# Band gap, density, effective electron mass and formation energy for a set of crystals that contain scandium

This table contains 7 crystals that contain scandium and their band gap, density, effective electron mass and formation energy, each calculated with PBEsol in VASP 6.6.1.

```
crystal,structure,band gap (eV),density (g/cm³),electron mass (mₑ),formation energy (eV/atom)
ScGaCu2O4,Imm2,1.4,5.375,0.6,-1.8853
ScIn3Bi2N6,C2,0.4,8.963,0.3,0.0298
LiScTe2,R3m,1.3,3.917,2.6,-0.8900
Sc4ZnCdO8,R3m,3.2,4.579,0.5,-2.8595
La2Y2Sc3AlO12,P-4,3.2,5.597,0.9,-3.5004
ScTaO4,I4_1md,3.2,6.785,0.9,-3.2609
ScAlBi2O6,R3m,2.5,7.703,0.4,-2.3054
```

In most cases, a larger effective electron mass goes with a lower density. The tendency does not hold for ScTaO4 and Sc4ZnCdO8. The effective electron mass of ScTaO4 is larger, 0.9 mₑ against 0.5 mₑ, but its density, 6.785 g/cm³, is higher than that of Sc4ZnCdO8, 4.579 g/cm³. The density ranges from 3.917 g/cm³ for LiScTe2 to 8.963 g/cm³ for ScIn3Bi2N6.